For 17 crystals that contain nitrogen, the band gap and effective electron mass were calculated with PBE, using VASP 6.6.1. The results are collected in the table that follows. Before these calculations, the structures were relaxed with a different method, PBEsol. The column for mean atomic mass stands apart from the others, since it is obtained from the formula alone.

\begin{tabular}{lrrrr}
\hline
crystal & structure & mean atomic mass (u) & band gap (eV) & electron mass (mₑ) \\
\hline
AlBN2 & R3m & 16.45 & 3.141 & 0.43 \\
Si3N4 & P31c & 20.04 & 4.690 & 0.70 \\
Al6PN5 & P31m & 21.91 & 3.216 & 0.29 \\
Al2GaBN4 & Pm & 23.82 & 3.699 & 0.34 \\
Mg4Si3SnN8 & P3m1 & 25.77 & 0.868 & 0.24 \\
ZrSi4GeN8 & C2/m & 27.73 & 1.462 & 0.34 \\
Ti2N2O & Cmc2\_1 & 27.95 & 2.145 & 0.93 \\
Si3Ge3N8 & C2 & 29.59 & 2.970 & 0.37 \\
SiGe3N4O2 & P1 & 33.40 & 3.309 & 0.38 \\
Si2Ge3SnN8 & Imm2 & 36.06 & 2.173 & 0.25 \\
Zr5SiN8 & I-4 & 42.59 & 1.608 & 2.27 \\
Sc3In2N5 & C2/m & 43.45 & 1.417 & 0.48 \\
ScInN2 & P4/mmm & 46.95 & 0.648 & 0.12 \\
ScInN2 & R-3m & 46.95 & 1.891 & 0.71 \\
YSc2In2N5 & Imm2 & 47.85 & 1.237 & 0.85 \\
Hf3SiGe2N8 & Pm & 58.63 & 2.019 & 0.42 \\
ZrHf2N4 & R3m & 72.03 & 0.771 & 0.27 \\
\hline
\end{tabular}

Among these crystals, Zr5SiN8 has the largest effective electron mass, at 2.27 mₑ, and ScInN2 (P4/mmm) the smallest, at 0.12 mₑ. The band gap does not appear to follow the effective electron mass in any recognisable way here. A close match in effective electron mass does not guarantee a close match in band gap. Si3N4 and ScInN2 (R-3m) lie at 0.70 mₑ and 0.71 mₑ in the one, yet at 4.690 eV and 1.891 eV in the other.